### Comparing films with (10-10) faces by work function and surface energy

Below are 9 films with (10-10) faces with their work function and surface energy, as calculated in VASP with PBEsol.

```
crystal,crystal structure,film,work function (eV),surface energy (J/m²)
In2CuAu(10-10),P-3m1,10.9 Å,4.0,0.81
Hf(10-10),hcp,5.5 Å,4.1,2.05
Al3Pt2(10-10),P-3m1,3.6 Å,4.6,2.13
LiCd(10-10),R-3m,5.2 Å,3.6,0.69
FeSn(10-10),P6/mmm,7.5 Å,4.4,1.39
AuS(10-10),wurtzite,13.2 Å,5.7,0.18
BaTaS3(10-10),P6_3/mmc,5.9 Å,2.9,0.30
MgAg(10-10),R-3m,5.2 Å,4.0,0.88
LuSc2N3(10-10),P-3m1,5.6 Å,3.9,3.37
```

For these crystals, knowing the surface energy tells you little about the work function. In terms of surface energy, AuS(10-10) sits at the low end with 0.18 J/m² and LuSc2N3(10-10) at the high end with 3.37 J/m².